### Density of states near the Fermi level, density and mean nearest-neighbour distance in a set of crystals of space group P2/m

This table collects calculated density of states near the Fermi level, density and mean nearest-neighbour distance for 6 crystals of space group P2/m, obtained with PBEsol in Quantum ESPRESSO.

```
crystal,DOS within 0.2 eV of the Fermi level (states/eV per atom),density (g/cm³),mean nearest-neighbour distance (Å)
ZrWTe2Se2,0.6,8.0,2.64
MnFe3,1.0,8.6,2.39
HfNbMo2N4,0.4,10.3,2.19
ZrW2MoN4,0.4,12.3,2.17
HfTiMo2N4,0.3,9.7,2.16
HfTi2NbN4,0.4,8.7,2.14
```

As a tendency, the mean nearest-neighbour distance increases with the density of states near the Fermi level, so crystals with a higher density of states near the Fermi level mostly show a larger mean nearest-neighbour distance. MnFe3 and ZrWTe2Se2 break the pattern. The density of states near the Fermi level is 1.0 states/eV per atom for MnFe3 and 0.6 states/eV per atom for ZrWTe2Se2, yet the mean nearest-neighbour distance of MnFe3, 2.39 Å, is smaller than the 2.64 Å of ZrWTe2Se2. Taking the 3 crystals that contain molybdenum separately, their mean density of states near the Fermi level is 0.4 states/eV per atom, compared with 0.7 states/eV per atom for the remaining crystals.